The following table collects calculated mean nearest-neighbour distance and density for 13 crystals that contain phosphorus. We obtain them with RPBE+D3 in VASP 6.6.1. We take the mean atomic mass from the chemical formula. No calculation is needed for it.

| crystal | structure | mean atomic mass (u) | mean nearest-neighbour distance (Å) | density (g/cm³) |
|---|---|---|---|---|
| InB3P4 | P-43m | 33.9 | 2.101 | 3.8 |
| GaBP2 | P-4m2 | 35.6 | 2.116 | 3.8 |
| AlBP2 | P-4m2 | 24.9 | 2.120 | 2.6 |
| Al2PCl | Pmn2_1 | 30.1 | 2.262 | 2.0 |
| AlP | wurtzite | 29.0 | 2.371 | 2.3 |
| AlP | zinc blende | 29.0 | 2.372 | 2.3 |
| AlInP2 | Pmn2_1 | 50.9 | 2.414 | 3.7 |
| LiSnP | P4/nmm | 52.2 | 2.484 | 3.9 |
| MgSnP | P4/nmm | 58.0 | 2.553 | 4.3 |
| InP | zinc blende | 72.9 | 2.574 | 4.6 |
| In3SbAsP | Cm | 95.4 | 2.642 | 5.2 |
| In6Sb3AsP2 | P31m | 99.3 | 2.670 | 5.2 |
| SrSnP | P4/nmm | 79.1 | 2.690 | 4.5 |

The mean atomic mass and the mean nearest-neighbour distance tend to rise together: a higher mean atomic mass usually comes with a larger mean nearest-neighbour distance. The tendency does not hold for GaBP2 and AlP (zinc blende). Although GaBP2 has a higher mean atomic mass (35.6 u against 29.0 u), its mean nearest-neighbour distance is smaller than that of AlP (zinc blende) (2.116 Å against 2.372 Å). The mean nearest-neighbour distance ranges from 2.101 Å for InB3P4 to 2.690 Å for SrSnP.